Results for crystals that contain silicon: transverse speed of sound and Grüneisen parameter

I ran PET-OMAD-S calculations in UPET for 12 crystals that contain silicon, and the table gives the resulting transverse speed of sound and Grüneisen parameter.

\begin{tabular}{lrrr}
\hline
crystal & structure & transverse speed of sound (km/s) & Grüneisen parameter at 300 K \\
\hline
Si3GeO8 & Pmmm & 6.21 & 1.150 \\
CrSi2 & P6\_422 & 5.24 & 1.620 \\
ZrHfCo4Si4 & Cmmm & 3.65 & 1.675 \\
Si7Sn & P-4m2 & 3.62 & 0.280 \\
Ru3OsSi4 & Im-3m & 3.41 & 2.433 \\
ScPdSi & Pnma & 3.23 & 1.815 \\
TaSiAs & P4/nmm & 3.09 & 1.718 \\
Si2As2O & Cmc2\_1 & 2.99 & 0.130 \\
Ba3Al3Si2GeH3 & R3 & 2.94 & 1.255 \\
Ba3Al3SiGe2H3 & R3 & 2.83 & 1.298 \\
Mg8SiSn3 & Pm-3m & 2.83 & 1.237 \\
RuWSi & half-Heusler & 2.40 & 2.059 \\
\hline
\end{tabular}

Of the crystals listed, Si3GeO8 has the highest transverse speed of sound, at 6.21 km/s, while RuWSi has the lowest, at 2.40 km/s. Comparing the transverse speed of sound with the Grüneisen parameter across the table, no consistent relation emerges. With transverse speeds of sound of 3.65 km/s and 3.62 km/s, ZrHfCo4Si4 and Si7Sn hardly differ in this respect, whereas their Grüneisen parameters of 1.675 and 0.280 do.